Values of maximum zone-centre phonon frequency without LO shift, density and lattice parameter a for 12 crystals of space group Pmm2 that contain arsenic are given below. They were computed with the unnamed code using PBEsol.

```
crystal     max. phonon at Γ, no LO shift (cm⁻¹)  density (g/cm³)   a (Å)
TaWAs2                                       272             13.0  3.3437
TaGaCd2As4                                   256              6.3  4.0829
GaInAsN                                      443              6.1  3.5366
Ga4BiSbAs2                                   236              6.0  4.1928
GaIn3Sb3As                                   208              5.6  4.4586
In3As2P                                      315              5.3  4.2547
AlInAsP                                      399              4.3  4.0647
Al3InAs4                                     369              4.3  4.0808
YAlAsP                                       354              3.5  4.0749
Al3InAsP3                                    438              3.4  3.9748
SrCaAsI                                      240              3.2  4.8254
Al2B4AsP5                                    725              3.1  3.3810
```

- Lattice parameter a: maximum 4.8254 Å for SrCaAsI, minimum 3.3437 Å for TaWAs2.
- A larger lattice parameter a mostly goes with a lower maximum zone-centre phonon frequency without LO shift.
- AlInAsP and TaWAs2 do not follow this tendency. The lattice parameter a of AlInAsP is larger (4.0647 Å vs. 3.3437 Å), yet its maximum zone-centre phonon frequency without LO shift is higher than that of TaWAs2 (399 cm⁻¹ vs. 272 cm⁻¹).
- For TaWAs2 and Al2B4AsP5, lattice parameter a is nearly the same, 3.3437 Å and 3.3810 Å. Maximum zone-centre phonon frequency without LO shift, at 272 cm⁻¹ and 725 cm⁻¹, is clearly different.